Each row gives one of 15 crystals of space group R3c. The columns hold the mean nearest-neighbour distance and lattice parameter c, as calculated with rigid-ion Morse in LAMMPS.

| crystal | mean nearest-neighbour distance (Å) | c (Å) |
|---|---|---|
| ZrMnO3 | 2.0964 | 14.5007 |
| MgZrO3 | 2.0551 | 14.4706 |
| ZrZnO3 | 2.0241 | 14.4460 |
| CoSnO3 | 2.0274 | 14.2200 |
| ZnSnO3 | 2.0177 | 14.1986 |
| NiSnO3 | 2.0236 | 14.1956 |
| MnSnO3 | 2.0511 | 14.1805 |
| TiZnO3 | 1.9370 | 13.6786 |
| TiNiO3 | 1.9391 | 13.6628 |
| MgTiO3 | 1.9445 | 13.6343 |
| ScAlO3 | 1.8755 | 13.6192 |
| TiMnO3 | 1.9740 | 13.4850 |
| ZnGeO3 | 1.8879 | 13.2491 |
| ZnSiO3 | 1.7715 | 12.9178 |
| MgSiO3 | 1.8042 | 12.7224 |

The largest mean nearest-neighbour distance here is 2.0964 Å, for ZrMnO3. The smallest is 1.7715 Å, for ZnSiO3. The mean nearest-neighbour distance and the lattice parameter c tend to rise together. Some crystals do not follow this.

TiMnO3 and TiZnO3 do not fit the tendency. The mean nearest-neighbour distance is 1.9740 Å for TiMnO3 and 1.9370 Å for TiZnO3. The lattice parameter c is 13.4850 Å for TiMnO3 and 13.6786 Å for TiZnO3, so the lattice parameter c of TiMnO3 is smaller. MnSnO3 too goes against the tendency when set beside ZrZnO3. It has the larger mean nearest-neighbour distance of the two, 2.0511 Å compared with 2.0241 Å for ZrZnO3. Its lattice parameter c, 14.1805 Å, is smaller than the 14.4460 Å found for ZrZnO3. In the series ZnSiO3 1.7715 Å, ZnGeO3 1.8879 Å, ZnSnO3 2.0177 Å, one element moves down its group of the periodic table. The mean nearest-neighbour distance rises at each step.